### Calculated longitudinal speed of sound, transverse speed of sound, maximum zone-centre phonon frequency without LO shift and Poisson's ratio of crystals that contain oxygen

Below are longitudinal speed of sound, transverse speed of sound, maximum zone-centre phonon frequency without LO shift and Poisson's ratio of 12 crystals that contain oxygen, all computed with revPBE in SIESTA.

```
crystal                    longitudinal speed of sound (km/s)  transverse speed of sound (km/s)  max. phonon at Γ, no LO shift (cm⁻¹)  Poisson's ratio
CrWO6 (P4/mmm)                                           8.31                              4.64                                 836.2            0.274
CaPbO2 (Pmma)                                            3.99                              2.10                                 274.3            0.307
BaZrO3 (cubic perovskite)                                6.60                              3.88                                 460.8            0.235
SnSiO4 (F-43m)                                           6.83                              2.48                                1032.5            0.424
ScInO3 (cubic perovskite)                                5.85                              2.85                                 616.4            0.345
HfGeO4 (Cmmm)                                            6.59                              3.69                                 755.3            0.273
ScGaO3 (R32)                                             7.52                              3.96                                 616.6            0.308
SnSiO3 (cubic perovskite)                                7.63                              4.39                                 549.5            0.253
SnCO4 (I-4)                                              4.13                              2.20                                 931.6            0.302
TaIrO4 (Cmmm)                                            5.69                              2.60                                 711.2            0.368
LiBiO3 (R-3)                                             3.56                              1.79                                 498.3            0.332
CaAg2O2 (C2/c)                                           3.32                              1.54                                 494.7            0.362
```

- Of all entries, CrWO6 has the highest longitudinal speed of sound (8.31 km/s) and CaAg2O2 the lowest (3.32 km/s).
- A higher transverse speed of sound tends to go with a higher longitudinal speed of sound.
- Compare ScInO3 with SnSiO4. With 2.85 km/s, ScInO3 has the higher transverse speed of sound (against 2.48 km/s), yet its longitudinal speed of sound of 5.85 km/s is lower than the 6.83 km/s of SnSiO4.